The table lists the minimum optical phonon frequency, minimum direct gap and density of 9 crystals of space group I-4 that contain selenium. We calculate all values with PBEsol in the unnamed plane-wave code.

| crystal | min. optical phonon at Γ (cm⁻¹) | minimum direct gap (eV) | density (g/cm³) |
|---|---|---|---|
| Mg4BeSe5 | 83 | 2.65 | 3.47 |
| ZnAlGaSe4 | 79 | 1.89 | 4.82 |
| MgAlGaSe4 | 77 | 2.23 | 4.14 |
| GaCuSiSe4 | 73 | 1.42 | 5.02 |
| ZnIn2Se4 | 65 | 0.93 | 5.48 |
| InCu2BSe4 | 58 | 0.57 | 5.86 |
| LiAgB2Se4 | 54 | 2.00 | 5.21 |
| HfZnCu2Se4 | 48 | 1.35 | 6.38 |
| BeAg2SnSe4 | 27 | 0.36 | 5.75 |

Mg4BeSe5 has the largest minimum direct gap in the table (2.65 eV), and BeAg2SnSe4 has the smallest minimum direct gap (0.36 eV). The minimum direct gap and the density run in opposite directions: where the minimum direct gap is larger, the density is usually lower. Compared with BeAg2SnSe4, HfZnCu2Se4 has a larger minimum direct gap (1.35 eV against 0.36 eV), yet a higher density (6.38 g/cm³ against 5.75 g/cm³), contrary to the trend.